## Density and mean nearest-neighbour distance of crystals of space group R-3m

For 10 crystals of space group R-3m, the density and mean nearest-neighbour distance were computed at the PBEsol level in the unnamed plane-wave code and are listed here. The mean atomic mass in the table was taken from the formula, not calculated.

| crystal | mean atomic mass (u) | density (g/cm³) | mean nearest-neighbour distance (Å) |
|---|---|---|---|
| Li3Al2 | 15.0 | 1.6 | 2.71 |
| V5CN4 | 32.3 | 6.3 | 2.03 |
| ZnSnO2 | 54.0 | 7.2 | 2.28 |
| Ca2Ir3O8 | 60.4 | 7.8 | 2.05 |
| MnSe | 67.0 | 6.0 | 2.65 |
| Zr2W3N5 | 80.4 | 12.5 | 2.18 |
| Zr2Hf2SnSe10 | 96.5 | 7.0 | 2.70 |
| Hf5Al2C3 | 98.2 | 10.5 | 2.39 |
| TiTa | 114.4 | 10.9 | 2.91 |
| AgBiSe2 | 118.7 | 8.3 | 2.84 |

Zr2W3N5 came out with the highest density, 12.5 g/cm³, while Li3Al2 had the lowest density, 1.6 g/cm³. As a tendency, a higher density went with a higher mean atomic mass in this table. Comparing Zr2W3N5 with AgBiSe2 gave an exception. Zr2W3N5 had a higher density, 12.5 g/cm³ against 8.3 g/cm³, and still a mean atomic mass that was lower, 80.4 u against 118.7 u. AgBiSe2 was less dense than Zr2W3N5 even though its atoms were heavier. They took up more room, 23.764 Å³ per atom against 10.681 Å³, and that accounted for the difference.